The table below lists change in volume per atom and maximum gap near the Fermi level for 15 point defects in crystals that contain hafnium, all calculated with PBEsol in VASP 6.6.1.

```
crystal     crystal structure                      defect  change in volume (%)  max. gap near the Fermi level (eV)
HfTiSi2C4                P3m1  In-doped, cell of 32 atoms                 2.860                                 0.7
LiHf2BiO6                  R3  Na-doped, cell of 40 atoms                 1.039                                 3.1
Li8HfO6                   R-3                     8.33% N                 1.436                                 3.9
ZrHfTi2O8                  P2  Nb-doped, cell of 24 atoms                 1.346                                 2.9
ZrHfO4                   Pban  In-doped, cell of 24 atoms                 1.714                                 3.9
Sr2HfTiO6                I4/m  Zr-doped, cell of 40 atoms                 0.296                                 2.7
HfO2                 P4_2/nmc  Cu-doped, cell of 24 atoms                -1.373                                 3.7
HfSnO4                   Cmmm   N-doped, cell of 24 atoms                 1.104                                 1.2
HfZn2GeO6                  R3  Nb-doped, cell of 40 atoms                 2.162                                 3.0
Sr2Hf3O8                 C2/m  Se-doped, cell of 26 atoms                 3.668                                 3.4
Hf3N4                   I-43d   C-doped, cell of 28 atoms                 0.603                                 0.8
Zr2HfTiO8                C222                     4.17% N                 0.472                                 2.0
Ba2ZrHfO6              P4/mmm                     8.33% N                 0.996                                 2.2
HfSiGeSnO8               Imm2  Bi-doped, cell of 48 atoms                 1.685                                 1.1
HfSiC2                   P3m1                     5.56% P                 2.913                                 1.0
```

Crystals that contain oxygen (12 of them) average 2.8 eV in maximum gap near the Fermi level, compared with 0.8 eV for the remainder. Knowing the maximum gap near the Fermi level of a crystal here tells you little about its change in volume per atom.